# Calculated band gaps of crystals that contain bromine

We calculate the band gaps of 8 crystals that contain bromine with LDA in GPAW 26.7.0, and the table below gives the results. A relaxation with r2SCAN+rVV10 provides the crystal structures for these calculations. We take the mean atomic mass from the formula, not from the calculations.

\begin{tabular}{lrr}
\hline
crystal & band gap (eV) & mean atomic mass (u) \\
\hline
PbBr2 (Cmce) & 2.224 & 122.3 \\
PbBr2 (P3m1) & 2.266 & 122.3 \\
IrTe6Br3 (R-3c) & 0.978 & 119.8 \\
SnSbBr (P3m1) & 0.000 & 106.8 \\
SnAsBr (P3m1) & 0.203 & 91.2 \\
ScPbPBr2 (P-6m2) & 0.999 & 88.6 \\
FeBr2 (CdI2 type) & 0.000 & 71.9 \\
FeCoPBr (Pmm2) & 0.000 & 56.4 \\
\hline
\end{tabular}

The 3 crystals that contain lead have a mean band gap of 1.830 eV, the others one of 0.236 eV. We see band gap and mean atomic mass move together in most rows: a crystal with a larger band gap usually has a higher mean atomic mass. The tendency does not hold for ScPbPBr2 and SnSbBr. Although ScPbPBr2 has the larger band gap of the two, 0.999 eV against 0.000 eV, its mean atomic mass of 88.6 u is lower than the 106.8 u of SnSbBr.